Calculated values of band gaps for crystals of three elements

Calculations with G0W0@HSE06, carried out in VASP, gave the band gaps of 10 crystals of three elements shown in the table. All crystal structures had been relaxed with r2SCAN before these calculations. The values of mean atomic mass were taken from the formulas and were not part of the computed results.

```
crystal   structure  mean atomic mass (u)  band gap (eV)
LaSeO          Cmce                    78            2.0
LiIrS2        P-3m1                    66            2.3
AlCuSe2       I-42d                    62            2.4
NaIrS2        P-3m1                    70            2.4
TiSnS4          I-4                    49            2.6
WTeO6           R-3                    51            3.9
AlGa7N8        P3m1                    39            4.0
SrTiO3          R3c                    37            4.0
Rb2PtCl6      Fm-3m                    64            4.8
ZrGeO4     I4_1/amd                    38            7.3
```

Crystals with a larger band gap generally had a lower mean atomic mass, although the trend was not strict. Compared with TiSnS4, Rb2PtCl6 had a larger band gap (4.8 eV against 2.6 eV) but a higher mean atomic mass (64 u against 49 u), contrary to the trend.